### Computed Poisson's ratio and minimum optical phonon frequency of selected crystals that contain tellurium

The following values of the Poisson's ratio and minimum optical phonon frequency refer to 14 crystals that contain tellurium and were obtained from r2SCAN calculations performed with the unnamed plane-wave code.

| crystal | Poisson's ratio | min. optical phonon at Γ (cm⁻¹) |
|---|---|---|
| RuTe2 (Pa-3) | 0.212 | 105 |
| ZrSnTe (P4/nmm) | 0.232 | 78 |
| MgGaInTe4 (I-4) | 0.261 | 55 |
| InCuTe2 (I-42d) | 0.306 | 51 |
| Zn2AlAgTe4 (I-42m) | 0.310 | 44 |
| Zn2HgTe3 (P6_3mc) | 0.310 | 18 |
| In2Cu2Te3S (C2) | 0.313 | 56 |
| CdTe (wurtzite) | 0.347 | 28 |
| InAuTe2 (I-42d) | 0.350 | 16 |
| PdTe2 (Pa-3) | 0.353 | 62 |
| Cd2TeSe (R3m) | 0.354 | 31 |
| TlAgTe (Pnma) | 0.365 | 22 |
| Hg3TeSeS (P3m1) | 0.369 | 15 |
| Hg3TeS2 (P3m1) | 0.380 | 14 |

The Poisson's ratio ranges from 0.212 for RuTe2 to 0.380 for Hg3TeS2. In general, a higher Poisson's ratio goes together with a lower minimum optical phonon frequency in this set, although the relation is not strict. The tendency does not hold for PdTe2 and Zn2HgTe3. With a Poisson's ratio of 0.353, PdTe2 exceeds Zn2HgTe3 (0.310) in this respect, but its minimum optical phonon frequency of 62 cm⁻¹ is higher than that of Zn2HgTe3, which is 18 cm⁻¹. For Zn2HgTe3 and In2Cu2Te3S the Poisson's ratio is nearly identical (0.310 and 0.313), while the minimum optical phonon frequency differs noticeably (18 cm⁻¹ and 56 cm⁻¹).